# Calculated change in volume per atom and distance to the site's neighbours of point defects in crystals that contain nickel

Runs with MS2 in GPAW give the change in volume per atom and distance to the site's neighbours of 6 point defects in crystals that contain nickel shown below.

```
crystal     crystal structure                                         defect  change in volume (%)  mean distance to neighbours (Å)
TiZnNiCu                 P4mm                                         25% Fe                  −0.5                            2.702
LuNi2B2C               I4/mmm                                          25% N                  −0.8                            1.337
TiAlNiRu                 P4mm                                         25% Sc                   1.8                            2.804
Ni3Si                  P4/mmm  25% Sb, +2% biaxial strain in the (001) plane                   3.3                            2.543
Ti2CoNiSi2             Pmn2_1                                         25% Hf                   2.7                            2.756
NiPdSiGe                 Pmm2                                         25% Sn                   3.2                            2.688
```

The distance to the site's neighbours is largest for TiAlNiRu with 25% Sc, at 2.804 Å, and smallest for LuNi2B2C with 25% N, at 1.337 Å. No clear trend links change in volume per atom to distance to the site's neighbours in this table. The 3 crystals that contain titanium have a mean distance to the site's neighbours of 2.754 Å, the rest 2.189 Å.